Results for films with (11-20) faces: density of states near the Fermi level and surface energy

The density of states near the Fermi level and surface energy of 8 films with (11-20) faces follow, all computed in VASP with PBE.

```
crystal         crystal structure   film  DOS within 0.2 eV of the Fermi level (states/eV per atom)  surface energy (J/m²)
FeNi(11-20)                  R-3m  7.6 Å                                                        1.1                    2.2
NbVN2(11-20)                P-6m2  7.2 Å                                                        0.7                    2.8
Zr3MoN4(11-20)              P-6m2  7.8 Å                                                        0.6                    1.7
AlNiCu(11-20)                P3m1  5.4 Å                                                        0.6                    1.4
Zr4CN3(11-20)                R-3m  4.9 Å                                                        0.5                    2.9
Al7Cu(11-20)                 R-3m  7.1 Å                                                        0.4                    1.0
AuPdSn2(11-20)              P-3m1  4.2 Å                                                        0.4                    0.6
In2CO(11-20)                  R3m  9.2 Å                                                        0.2                    0.9
```

The density of states near the Fermi level is highest for FeNi(11-20), at 1.1 states/eV per atom, and lowest for In2CO(11-20), at 0.2 states/eV per atom. Across the table, densities of states near the Fermi level and surface energies mostly rise together. Exceptions exist, among them FeNi(11-20) and Zr4CN3(11-20). The density of states near the Fermi level of FeNi(11-20) is higher (1.1 states/eV per atom versus 0.5 states/eV per atom), while its surface energy is lower (2.2 J/m² versus 2.9 J/m²).